Calculated with PET-OMAD-S in UPET 0.3.1, the density and bulk modulus of 10 crystals of space group C2 that contain germanium are collected in the table below.

```
crystal        density (g/cm³)  bulk modulus (GPa)
Hf2SiGe3                  9.87               122.4
Ge4SnPb5C2                7.75                50.6
ZrHfTi2Si4Ge4             6.75               122.8
Ti2WSi5Ge                 6.56               158.7
Si2GeSn3N8                5.70               146.4
TiVSi3Ge                  5.22               147.9
Si3Ge3N8                  4.71               221.2
Si8GeSn3                  3.86                69.4
Si8Ge3Sn                  3.59                76.6
K4Na4Si3GeAs8             3.09                23.4
```

Of all entries, Hf2SiGe3 has the highest density at 9.87 g/cm³, while K4Na4Si3GeAs8 has the lowest at 3.09 g/cm³. Bulk modulus and density do not appear to be related in any clear way here.